**How crystals of space group F-43m compare in mean nearest-neighbour distance, elastic constant C11 and maximum zone-centre phonon frequency without LO shift**

What follows are the calculated mean nearest-neighbour distance, elastic constant C11 and maximum zone-centre phonon frequency without LO shift of 8 crystals of space group F-43m. The method was SevenNet-0, and the program was SevenNet. The mean atomic mass comes from the formula alone, not from the calculations.

| crystal | mean nearest-neighbour distance (Å) | C11 (GPa) | max. phonon at Γ, no LO shift (cm⁻¹) | mean atomic mass (u) |
|---|---|---|---|---|
| Mg4SiSnO8 | 1.8887 | 215.6 | 746.07 | 27 |
| SnSiO4 | 1.6699 | 118.5 | 1044.90 | 35 |
| VMnAlCo | 2.5092 | 226.3 | 287.75 | 48 |
| NbMnAlCo | 2.5910 | 238.7 | 280.73 | 58 |
| V4AlSe8 | 2.4322 | 85.2 | 314.62 | 66 |
| TaMnAlCo | 2.5881 | 241.3 | 273.40 | 80 |
| V4GaTe8 | 2.6820 | 24.3 | 208.91 | 100 |
| TaMnAlPt | 2.6739 | 193.8 | 294.55 | 114 |

SnSiO4 has the highest maximum zone-centre phonon frequency without LO shift in the table. The lowest belongs to V4GaTe8. Look down the table, and a pattern appears. A larger mean nearest-neighbour distance generally goes with a lower maximum zone-centre phonon frequency without LO shift. TaMnAlPt and TaMnAlCo go against this tendency. TaMnAlPt has the larger mean nearest-neighbour distance, 2.6739 Å against 2.5881 Å. Yet its maximum zone-centre phonon frequency without LO shift is higher, 294.55 cm⁻¹ against 273.40 cm⁻¹. Moving one element down its group yields the series VMnAlCo 287.75 cm⁻¹, NbMnAlCo 280.73 cm⁻¹, TaMnAlCo 273.40 cm⁻¹. The maximum zone-centre phonon frequency without LO shift goes down every time. The 5 crystals that contain aluminium have a mean maximum zone-centre phonon frequency without LO shift of 290.21 cm⁻¹. The others average 666.63 cm⁻¹.